Each of the 11 films with (11-20) faces in the table was calculated with PBEsol in GPAW 26.7.0, and the columns give the surface energy, band gap and ionisation energy that came out.

| crystal | crystal structure | film | surface energy (J/m²) | band gap (eV) | ionisation energy (eV) |
|---|---|---|---|---|---|
| KAsF6(11-20) | R-3 | 3.7 Å | 0.072 | 5.60 | 9.370 |
| Li2BrCl(11-20) | P3m1 | 12.0 Å | 0.196 | 5.17 | 7.178 |
| MgCdSeS(11-20) | P3m1 | 6.3 Å | 0.455 | 2.39 | 6.155 |
| NaAgBrCl(11-20) | R3m | 8.1 Å | 0.251 | 2.33 | 5.579 |
| Na2Li2TeSe(11-20) | R3m | 9.4 Å | 0.266 | 2.25 | 4.473 |
| Mg3HgTe3S(11-20) | P3m1 | 6.7 Å | 0.300 | 1.93 | 5.512 |
| Al3AsPN(11-20) | P3m1 | 3.7 Å | 0.363 | 1.69 | 5.586 |
| CdSnP2(11-20) | P3m1 | 4.2 Å | 0.438 | 1.53 | 5.570 |
| K2Be2AsP(11-20) | P-6m2 | 7.6 Å | 0.626 | 1.52 | 3.769 |
| CdHg2S3(11-20) | P3m1 | 6.2 Å | 0.346 | 1.13 | 5.632 |
| ScAlInN3(11-20) | P3m1 | 6.2 Å | 2.129 | 0.33 | 4.474 |

The band gap and the surface energy broadly run against each other here. Where the band gap is larger, the surface energy is mostly lower. Compare MgCdSeS(11-20) with Mg3HgTe3S(11-20). Although MgCdSeS(11-20) has a larger band gap (2.39 eV versus 1.93 eV), its surface energy is higher (0.455 J/m² versus 0.300 J/m²). The surface energy spans the range from 0.072 J/m² for KAsF6(11-20) to 2.129 J/m² for ScAlInN3(11-20).